**Substitution energy and maximum gap near the Fermi level in bismuth-doped crystals, computed values**

Calculated values only: substitution energy and maximum gap near the Fermi level of 13 bismuth-doped crystals, obtained with VASP at the r2SCAN+D3(BJ) level.

| crystal | crystal structure | defect | substitution energy (eV) | max. gap near the Fermi level (eV) |
|---|---|---|---|---|
| TiSnSeS3 | P3m1 | Bi-doped, cell of 24 atoms | 1.966 | 0.3 |
| MoSeS | P-6m2 | Bi-doped, cell of 24 atoms | 5.536 | 0.3 |
| As2Te3 | R-3m | Bi-doped, cell of 35 atoms | −0.498 | 0.4 |
| Ga4Te3Se | P-3m1 | Bi-doped, cell of 48 atoms | 1.516 | 0.4 |
| Sn3Se4S2 | P3m1 | Bi-doped, cell of 36 atoms | 1.142 | 0.5 |
| InSe | P-6m2 | Bi-doped, cell of 32 atoms | 2.267 | 0.5 |
| Sb2S3 | C2/m | Bi-doped, cell of 30 atoms | 1.562 | 0.8 |
| GaSe | R3m | Bi-doped, cell of 28 atoms | 2.330 | 0.9 |
| SnSe2 | CdI2 type | Bi-doped, cell of 27 atoms | 1.846 | 0.9 |
| Zr2HfS6 | P-3m1 | Bi-doped, cell of 36 atoms | 5.530 | 1.0 |
| GaS | R-3m | Bi-doped, cell of 52 atoms | 3.100 | 1.6 |
| SiS2 | P2_1/c | Bi-doped, cell of 36 atoms | 2.884 | 2.3 |
| Te6Br2O11 | Cmcm | Bi-doped, cell of 38 atoms | 0.358 | 3.3 |

Of all entries, Bi-doped MoSeS has the highest substitution energy (5.536 eV) and Bi-doped As2Te3 the lowest (−0.498 eV). Plotted against each other, maximum gap near the Fermi level and substitution energy show no clear pattern for these crystals. The 3 crystals that contain tellurium have a mean substitution energy of 0.459 eV. The others average 2.816 eV.

Defect energies are for neutral defects, with atoms exchanged with the pure elements.